Films that contain indium and their calculated electron affinity and minimum direct gap

For 9 films that contain indium, the table gives the electron affinity and minimum direct gap as obtained from PBE calculations carried out with the unnamed plane-wave code.

| crystal | crystal structure | film | electron affinity (eV) | minimum direct gap (eV) |
|---|---|---|---|---|
| In4SbAs3(11-20) | P3m1 | 8.9 Å | 4.05 | 0.908 |
| GaIn4P5(11-20) | R3m | 4.2 Å | 3.60 | 1.927 |
| In4As2PN(010) | Cm | 6.2 Å | 4.39 | 0.766 |
| In2AsP(11-20) | R3m | 10.7 Å | 4.21 | 0.796 |
| In2WO6(001) | P4_2/mnm | 14.5 Å | 3.51 | 1.272 |
| Sc3In2N5(001) | – | 11 Å, In at the surface | 3.68 | 0.395 |
| YSc3In3Bi2N9(010) | – | 7 Å, Bi at the surface | 3.04 | 0.651 |
| InCuSe2(110) | I-42d | 6.2 Å | 4.34 | 0.934 |
| In4P3N(11-20) | R3m | 8.1 Å | 4.46 | 0.858 |

The minimum direct gap does not follow the electron affinity in any recognisable way here. The 3 crystals that contain arsenic have a mean electron affinity of 4.22 eV, compared with 3.77 eV for the rest. The largest electron affinity in the table belongs to In4P3N(11-20) (4.46 eV), the smallest to YSc3In3Bi2N9(010) (3.04 eV).